### Calculated density and volume per atom of crystals that contain phosphorus

The table lists the density and volume per atom of 9 crystals that contain phosphorus, calculated with LDA in CP2K. The mean atomic mass follows directly from each formula.

```
crystal,structure,density (g/cm³),volume per atom (Å³),mean atomic mass (u)
CoP,Pnma,6.867,10.87,45.0
FeP,Pnma,6.704,10.75,43.4
FeP,NiAs type,6.372,11.31,43.4
In5As4P,R3m,5.550,27.07,90.5
In2PBr,Ima2,5.471,25.84,85.1
In4B2As3P3,Cm,5.334,20.72,66.5
AlGa3InAsP4,Cm,4.311,21.17,55.0
Al2In2AsP3,P3m1,4.078,22.98,56.4
Al3Ga2P5,I-4m2,3.132,19.90,37.5
```

Of all entries, In5As4P has the largest volume per atom (27.07 Å³) and FeP (Pnma) the smallest (10.75 Å³). Crystals with a larger volume per atom mostly have a higher mean atomic mass as well. Al3Ga2P5 and CoP run against this: Al3Ga2P5 has the larger volume per atom (19.90 Å³ against 10.87 Å³), yet its mean atomic mass is lower (37.5 u against 45.0 u).